Crystals that contain palladium: formation energy and net spin moment per atom

For 10 crystals that contain palladium we have calculated the formation energy and net spin moment per atom with PBE, using VASP 6.6.1, and the results are collected in the following table. The mean atomic mass needs no calculation of this kind, since the formula determines it.

```
crystal,formation energy (eV/atom),net moment per atom (μB),mean atomic mass (u)
Mn6FePd (Pm-3),0.168,0.62,61
FeCoPd2 (P4/mmm),-0.019,1.38,82
FeNiPdRh (Pmmm),-0.039,1.24,81
MnFe2Pd3 (P4/mmm),-0.077,1.83,81
CoPd5Bi2 (Pmma),-0.099,0.24,126
CoPdRu2Si2 (P-6m2),-0.259,0.03,71
GaCoPd (Pnma),-0.261,0.00,78
TiTa2Ni4Pd5 (I4/mmm),-0.426,0.00,98
V5Pd9P7 (Amm2),-0.528,0.21,68
Al2CoPd4 (Pnma),-0.589,0.24,77
```

The net spin moment per atom tends to follow the formation energy. Crystals whose formation energy is higher mostly show a larger net spin moment per atom, though not in every case. One departure from the rule is found in Mn6FePd, whose formation energy of 0.168 eV/atom is higher than the -0.077 eV/atom of MnFe2Pd3, while its net spin moment per atom of 0.62 μB is smaller than the 1.83 μB of MnFe2Pd3. Taking the 4 crystals that contain iron on their own, we find a mean net spin moment per atom of 1.27 μB. For the remaining crystals the mean is 0.12 μB.